### Electron affinity, band gap and ionisation energy for films with (0001) faces

Below are 9 films with (0001) faces with their electron affinity, band gap and ionisation energy. All values are calculated: HSE06, run in VASP 6.6.1. Before computing the values, I relaxed the structures with PBE.

| crystal | crystal structure | film | electron affinity (eV) | band gap (eV) | ionisation energy (eV) |
|---|---|---|---|---|---|
| Ge(0001) | P6_3/mmc | 16.8 Å, H-capped | 4.042 | 0.530 | 4.57 |
| Ge3Br(0001) | – | 10 Å, H-capped, Br at the surface | 5.214 | 0.604 | 5.82 |
| K3P(0001) | P6_3/mmc | 20.3 Å | 1.675 | 0.734 | 2.41 |
| In2S3(0001) | R-3c | 11.9 Å | 5.657 | 1.744 | 7.40 |
| AlP(0001) | R-3m | 6.6 Å | 3.101 | 2.982 | 6.08 |
| GeO2(0001) | P3_121 | 5.8 Å | 5.897 | 3.476 | 9.37 |
| Y2O3(0001) | R-3c | 7.6 Å | 1.188 | 3.761 | 4.95 |
| SiO2(0001) | P3_221 | 9.2 Å | 4.386 | 5.234 | 9.62 |
| Al2O3(0001) | R-3c | 6.6 Å | 1.664 | 6.532 | 8.20 |

Where the ionisation energy is higher, the band gap is mostly larger as well. Compare In2S3(0001) and Y2O3(0001). The ionisation energy of In2S3(0001) is higher (7.40 eV against 4.95 eV), but its band gap, 1.744 eV, is smaller than that of Y2O3(0001), 3.761 eV. The band gap ranges from 0.530 eV for Ge(0001) to 6.532 eV for Al2O3(0001).